## Mean nearest-neighbour distance, elastic constant C33 and shear modulus of crystals of space group P-3m1 that contain sulfur from calculation

We calculated the mean nearest-neighbour distance, elastic constant C33 and shear modulus of 17 crystals of space group P-3m1 that contain sulfur with SevenNet-l3i5 in SevenNet, and the table collects the results.

| crystal | mean nearest-neighbour distance (Å) | C33 (GPa) | shear modulus (GPa) |
|---|---|---|---|
| Eu3Te2S | 3.141 | 50 | 21.05 |
| Ga3Te2S | 2.781 | 56 | 15.41 |
| In3Te2S | 2.994 | 58 | 15.92 |
| Pb3Te2S | 3.158 | 59 | 20.86 |
| Sn3Te2S | 3.066 | 61 | 21.60 |
| Ag3Bi2SbS6 | 2.802 | 68 | 14.71 |
| Ge2SnS3 | 2.771 | 79 | 28.98 |
| GePb2S3 | 2.887 | 82 | 29.54 |
| CdSn2S3 | 2.848 | 83 | 16.38 |
| Al3Te2S | 2.753 | 83 | 29.81 |
| MnCdS2 | 2.659 | 115 | 11.52 |
| Gd8SeS3O8 | 2.433 | 165 | 51.23 |
| Gd8Se3SO8 | 2.449 | 167 | 49.51 |
| Mg6SeSO4 | 2.289 | 195 | 42.90 |
| Nb4BPS2 | 2.423 | 233 | 62.75 |
| AlInCu2S4 | 2.239 | 251 | 15.94 |
| ScTaS2 | 2.564 | 278 | 70.19 |

ScTaS2 has the highest elastic constant C33 in the table, 278 GPa, and Eu3Te2S the lowest, 50 GPa. Crystals with a larger mean nearest-neighbour distance mostly have a lower elastic constant C33.

Sn3Te2S and Ga3Te2S go against this tendency: Sn3Te2S has the larger mean nearest-neighbour distance (3.066 Å against 2.781 Å), yet its elastic constant C33, 61 GPa, is higher than that of Ga3Te2S, 56 GPa. One element descends its group in the series Al3Te2S 83 GPa, Ga3Te2S 56 GPa, In3Te2S 58 GPa, yet the elastic constant C33 goes up and down rather than steadily one way. A mean elastic constant C33 of 61 GPa holds for the 6 crystals that contain tellurium, against 156 GPa for the rest.